Table of work function and density of states near the Fermi level for films that contain silicon

Listed here are 8 films that contain silicon with their work function and density of states near the Fermi level. The values come from calculations with rev-vdW-DF2, run in VASP 6.6.1. All structures were first relaxed with r2SCAN.

| crystal | crystal structure | film | work function (eV) | DOS within 0.2 eV of the Fermi level (states/eV per atom) |
|---|---|---|---|---|
| NiIrSi4(11-20) | R-3m | 5.9 Å | 5.04 | 0.507 |
| Ni2SiGe(001) | P2_1/m | 11.3 Å | 4.67 | 0.442 |
| VSi2(11-20) | P6_222 | 9.8 Å | 4.53 | 0.692 |
| TiNbSi2Ge2(100) | C2 | 8.5 Å | 4.46 | 0.539 |
| HfMo2Si6(001) | C222 | 19.5 Å | 4.43 | 0.369 |
| TaSi2(11-20) | P6_222 | 8.7 Å | 4.38 | 0.346 |
| TaSiC2(11-20) | R3m | 9.6 Å | 4.28 | 0.269 |
| ZrTiSi4(010) | P-1 | 15.1 Å | 4.06 | 0.389 |

The density of states near the Fermi level ranges from 0.269 states/eV per atom for TaSiC2(11-20) to 0.692 states/eV per atom for VSi2(11-20). Crystals with a higher density of states near the Fermi level tend to have a larger work function as well. VSi2(11-20) runs against this tendency: its density of states near the Fermi level of 0.692 states/eV per atom is higher than that of NiIrSi4(11-20) (0.507 states/eV per atom), yet its work function, 4.53 eV, is smaller than the 5.04 eV of NiIrSi4(11-20).